We calculated the band gap, effective hole mass and effective electron mass of 10 crystals that contain bromine with PBEsol, using VASP 6.6.1. The results are summarized in the table.

| crystal | structure | band gap (eV) | hole mass (mₑ) | electron mass (mₑ) |
|---|---|---|---|---|
| Rb2Ge2I3Br3 | Cm | 0.4 | 0.1 | 0.1 |
| KSnI2Br | Amm2 | 0.4 | 0.1 | 0.1 |
| Cs2Pb2I3Br3 | Pmmm | 1.1 | 0.1 | 0.2 |
| Ca6As2Br3Cl3 | P4mm | 1.6 | 0.4 | 0.4 |
| TlBiBr4 | Cmmm | 1.1 | 0.5 | 0.4 |
| Cu2BrCl | Pmc2_1 | 0.5 | 0.6 | 0.2 |
| Rb3BrO | Pm-3m | 0.4 | 0.9 | 0.3 |
| Cs2IBr | Pmmm | 3.7 | 1.0 | 0.3 |
| Rb3NaBr4 | Pm-3m | 3.8 | 1.2 | 0.4 |
| K5Br2Cl3 | R-3m | 4.5 | 1.8 | 0.4 |

Crystals with a larger effective electron mass tend to have a larger band gap as well. The trend does not hold for TlBiBr4 and Cs2IBr. Although TlBiBr4 has a larger effective electron mass (0.4 mₑ versus 0.3 mₑ), its band gap is smaller, at 1.1 eV compared with 3.7 eV.

Calculations of this kind do not show whether all of these crystals can be made, and some of them exist only on paper.